### Crystals that contain oxygen: density, volume per atom, elastic constant C44 and elastic constant C13

Here we compare 6 crystals that contain oxygen by their density, volume per atom, elastic constant C44 and elastic constant C13. Every value comes from a PBEsol calculation in the unnamed plane-wave code.

| crystal | structure | density (g/cm³) | volume per atom (Å³) | C44 (GPa) | C13 (GPa) |
|---|---|---|---|---|---|
| YScO3 | R32 | 4.7 | 12.854 | 73 | 106.76 |
| TaNbAg2O6 | R-3 | 8.1 | 11.939 | 72 | 156.20 |
| Ba3Ga2O6 | I4/mmm | 6.4 | 15.166 | 45 | 60.58 |
| Zn2AlAgO4 | I-42m | 5.7 | 12.065 | 31 | 123.08 |
| Gd4BiSbO4 | P4/mmm | 8.5 | 19.914 | 26 | 37.81 |
| ZrHfO4 | I-4m2 | 6.6 | 14.057 | 21 | 143.98 |

Between Gd4BiSbO4, at 37.81 GPa, and TaNbAg2O6, at 156.20 GPa, lie the elastic constants C13 of all the other crystals. The table shows an opposing tendency: a larger volume per atom usually goes with a lower elastic constant C13. Compare ZrHfO4 with YScO3. The volume per atom is larger for ZrHfO4, 14.057 Å³ against 12.854 Å³, and still the elastic constant C13 of ZrHfO4 is higher: 143.98 GPa against 106.76 GPa.